**Table of densities of states near the Fermi level for crystals of space group P4/mmm that contain oxygen**

None of the numbers below were measured. The densities of states near the Fermi level of these 8 crystals of space group P4/mmm that contain oxygen were calculated with PBE in VASP. The atomic positions and cell shapes come from an earlier relaxation with PBEsol. One property here is not a result of the calculations at all: the mean atomic mass follows from the formula alone.

```
crystal,mean atomic mass (u),DOS within 0.2 eV of the Fermi level (states/eV per atom)
CdSnSeO2,68,0.2
La2ScBiO6,63,0.7
VCdSeO2,55,0.3
La2ScRuO6,52,0.3
La2TiZnO6,49,0.1
ReMoO6,47,0.2
Sr2ZrRuO6,46,0.4
Sr2TiZnO6,38,0.7
```

There is no clear trend linking density of states near the Fermi level and mean atomic mass among these crystals.